# Calculated density of states near the Fermi level and distance to the site's neighbours of point defects in crystals that contain titanium

For 9 point defects in crystals that contain titanium I calculated the density of states near the Fermi level and distance to the site's neighbours with r2SCAN+D3(BJ), running the calculations in VASP 6.6.1. The table lists the results.

| crystal | crystal structure | defect | DOS within 0.4 eV of the Fermi level (states/eV per atom) | mean distance to neighbours (Å) |
|---|---|---|---|---|
| TiMo3Te8 | Pm | 12.5% Bi | 0.51 | 2.9135 |
| ZrTiPt2Te8 | P2/m | 12.5% Bi | 0.45 | 2.7705 |
| TiTe2 | CdI2 type | Zr-doped, cell of 27 atoms | 0.44 | 2.8584 |
| TiMoTe2Se2 | P3m1 | Bi-doped, cell of 24 atoms | 0.38 | 2.8838 |
| TiCl3 | R-3 | 12.5% Sn | 0.32 | 2.7190 |
| TiMoSe4 | P-6m2 | 11.1% Nb | 0.28 | 2.5638 |
| TiSe2 | CdI2 type | 12.5% As | 0.26 | 2.5420 |
| HfTi4Se7S3 | P3m1 | 11.1% P | 0.23 | 2.4179 |
| TiSn2S6 | P-31m | 25% Sb | 0.18 | 2.5622 |

Of all the crystals here, TiMo3Te8 with 12.5% Bi has the highest density of states near the Fermi level (0.51 states/eV per atom) and TiSn2S6 with 25% Sb the lowest density of states near the Fermi level (0.18 states/eV per atom). As a rule, the distance to the site's neighbours is larger where the density of states near the Fermi level is higher, though not in every case. ZrTiPt2Te8 with 12.5% Bi has a higher density of states near the Fermi level than Bi-doped TiMoTe2Se2 (0.45 states/eV per atom against 0.38 states/eV per atom), yet its distance to the site's neighbours is smaller (2.7705 Å against 2.8838 Å). I split the table into the 4 crystals that contain tellurium and the others. The mean density of states near the Fermi level is 0.45 states/eV per atom for the first group and 0.25 states/eV per atom for the second.